Crystals that contain cadmium: elastic constant C12, elastic constant C44 and formation energy

The following table gives the calculated elastic constant C12, elastic constant C44 and formation energy for each of 16 crystals that contain cadmium. All values were obtained with SevenNet-0+D3(BJ) in SevenNet.

| crystal | structure | C12 (GPa) | C44 (GPa) | formation energy (eV/atom) |
|---|---|---|---|---|
| CdAl2O4 | spinel | 166.2 | 90.4 | −2.5279 |
| MgGa4CdO8 | F-43m | 149.5 | 84.0 | −1.9770 |
| HfCdO3 | R3c | 148.4 | 73.6 | −2.6183 |
| ZrCdO3 | R3c | 145.0 | 64.2 | −2.4677 |
| MgCdGeSnO6 | R3 | 144.5 | 45.4 | −1.8807 |
| CdTiO3 | R3c | 133.6 | 43.0 | −2.3233 |
| MgCdSn2O6 | R3 | 129.7 | 46.1 | −1.8889 |
| Sc2CdO4 | spinel | 117.3 | 64.3 | −2.9364 |
| AlInCdO4 | R3m | 117.2 | 18.8 | −1.9655 |
| CdH2O2 | P-3m1 | 53.3 | 13.8 | −1.1133 |
| Mg2ZnCdS4 | P3m1 | 50.6 | 16.5 | −1.1208 |
| MgZnCd2S4 | P3m1 | 49.5 | 15.8 | −0.9119 |
| CdSe3C | R-3c | 46.9 | 11.5 | 0.1853 |
| Mg2Zn3Cd2Se7 | R3m | 42.3 | 13.2 | −0.7904 |
| CdHg4S5 | I-4m2 | 41.5 | 13.5 | −0.2959 |
| Cs2CdS2O6 | R-3m | 36.6 | 5.7 | −1.6505 |

A higher elastic constant C12 is generally accompanied by a higher elastic constant C44 in this table. The tendency does not hold in every case. Compare MgCdGeSnO6 and Sc2CdO4: the former has the higher elastic constant C12 (144.5 GPa against 117.3 GPa), but its elastic constant C44 is lower (45.4 GPa against 64.3 GPa).